### On the effective hole mass and effective electron mass of crystals that contain cadmium

The following table gathers calculated effective hole mass and effective electron mass for 15 crystals that contain cadmium. The calculations were performed in SIESTA at the PBEsol+D3 level.

```
crystal             hole mass (mₑ)  electron mass (mₑ)
ZnCd2Te3 (Pm)                 0.19               0.072
Cd5TeSe2S2 (I-4m2)            0.21               0.076
ZnCdSe2 (P3m1)                0.24               0.078
MgCd2Se3 (P3m1)               0.27               0.104
Cd6SeS5 (P31m)                0.32               0.121
Mg3Cd4Te6Se (Cm)              0.30               0.124
Zn3CdSe2S2 (Cmm2)             0.30               0.128
CdSnO3 (R3c)                  2.35               0.132
CdSnO3 (R-3)                  2.36               0.150
MgCd2S3 (P3m1)                0.41               0.167
MgZn2CdO4 (P1)                0.55               0.180
Mg4CdSe4S (Imm2)              0.53               0.188
MgZn2CdO4 (Ima2)              0.59               0.190
Mg2Zn3CdO6 (P3m1)             1.10               0.246
CaCdC2O6 (R-3)                1.86               0.869
```

No crystal in the table exceeds CdSnO3 (R-3) in effective hole mass (2.36 mₑ), and none falls below ZnCd2Te3 (0.19 mₑ). The effective electron mass and the effective hole mass broadly rise together: where the one is larger, the other is usually larger as well.

Compare Mg4CdSe4S with CdSnO3 (R3c). With 0.188 mₑ against 0.132 mₑ, Mg4CdSe4S has a larger effective electron mass, yet its effective hole mass of 0.53 mₑ is smaller than the 2.35 mₑ of CdSnO3 (R3c). Another case of this kind concerns MgZn2CdO4 (Ima2) and CdSnO3 (R-3). Although the effective electron mass of MgZn2CdO4 (Ima2) is larger (0.190 mₑ, as opposed to 0.150 mₑ for CdSnO3 (R-3)), its effective hole mass is smaller, namely 0.59 mₑ against 2.36 mₑ. The 6 crystals that contain oxygen have a mean effective hole mass of 1.47 mₑ, the remainder one of 0.31 mₑ.